Table of Debye temperature, elastic constant C11 and band gap for crystals of space group F-43m that contain oxygen

Below are 7 crystals of space group F-43m that contain oxygen. The Debye temperature, elastic constant C11 and band gap in the table come from PBEsol calculations run in the unnamed code.

```
crystal	elastic Debye temperature (K)	C11 (GPa)	band gap (eV)
Mg4HfSiO8	579.19	235.14	4.26
SiGeO4	515.44	159.94	4.24
ZrSiO4	358.65	124.73	5.03
SnSiO4	349.95	125.07	2.96
SiGe6O8	308.41	60.25	2.31
SiSn6O8	253.23	61.46	1.31
SiPb6O8	201.34	55.70	2.11
```

The band gap ranges from 1.31 eV for SiSn6O8 up to 5.03 eV for ZrSiO4. There is a tendency for the Debye temperature to be higher where the band gap is larger. ZrSiO4 has a larger band gap than Mg4HfSiO8 (5.03 eV vs. 4.26 eV), yet the Debye temperature of ZrSiO4 is lower: 358.65 K vs. 579.19 K.